Crystals that contain strontium and their band gaps

We have now calculated the band gaps for 10 crystals that contain strontium, using PBE in Quantum ESPRESSO 7.5, and the results are collected in the table. Before these calculations, we relaxed all structures with PBEsol. The mean atomic mass is not a calculated result. It follows directly from the formula.

```json
[
  {"crystal": "BaSr2Ti3O9", "structure": "P4/mmm", "band gap (eV)": 1.89, "mean atomic mass (u)": 40},
  {"crystal": "SrHfO3", "structure": "cubic perovskite", "band gap (eV)": 3.87, "mean atomic mass (u)": 63},
  {"crystal": "Sr2NbRuO6", "structure": "P4/mmm", "band gap (eV)": 0.00, "mean atomic mass (u)": 47},
  {"crystal": "SrCd4", "structure": "I4/mmm", "band gap (eV)": 0.00, "mean atomic mass (u)": 107},
  {"crystal": "SrZrCo2O6", "structure": "P4/mmm", "band gap (eV)": 0.00, "mean atomic mass (u)": 39},
  {"crystal": "SrZrI2", "structure": "P-3m1", "band gap (eV)": 0.00, "mean atomic mass (u)": 108},
  {"crystal": "SrLi2TaNbO7", "structure": "Cmmm", "band gap (eV)": 1.92, "mean atomic mass (u)": 41},
  {"crystal": "SrMnBi2", "structure": "I4/mmm", "band gap (eV)": 0.00, "mean atomic mass (u)": 140},
  {"crystal": "SrZr2SnO6", "structure": "P4/mmm", "band gap (eV)": 2.93, "mean atomic mass (u)": 48},
  {"crystal": "SrZrO3", "structure": "cubic perovskite", "band gap (eV)": 3.41, "mean atomic mass (u)": 45}
]
```

Across these crystals, the mean atomic mass does not follow the band gap in any obvious direction. Splitting the table, we find a mean band gap of 2.00 eV for the 7 crystals that contain oxygen and 0.00 eV for the others. As usual for PBE, the band gaps here are likely smaller than what is measured.